**Table: Debye temperature and mean nearest-neighbour distance for crystals of space group I4/mmm**

The table lists Debye temperature and mean nearest-neighbour distance for 10 crystals of space group I4/mmm, calculated with MACE-MPA-0+D3(BJ) in MACE.

```
crystal      elastic Debye temperature (K)  mean nearest-neighbour distance (Å)
Cs2Pb2BrCl5                          157.4                                 3.09
Ba5CaSb2N2                           225.4                                 2.85
Sr4Sb2O                              259.6                                 2.82
Ge                                   253.2                                 2.46
YBiSbBrO4                            326.4                                 2.33
Ba3Sn2O7                             408.1                                 2.25
Sr2SiO4                              585.0                                 2.04
Sc2Al2InN5                           779.6                                 2.01
Li2PtH4                              275.1                                 1.81
C                                   1861.9                                 1.52
```

The highest Debye temperature belongs to C (1861.9 K), the lowest to Cs2Pb2BrCl5 (157.4 K). A higher Debye temperature mostly comes with a smaller mean nearest-neighbour distance. Not every pair follows the rule. The Debye temperature of Ba3Sn2O7 is higher than that of Li2PtH4, 408.1 K against 275.1 K, yet its mean nearest-neighbour distance, 2.25 Å, is larger than that of Li2PtH4, 1.81 Å.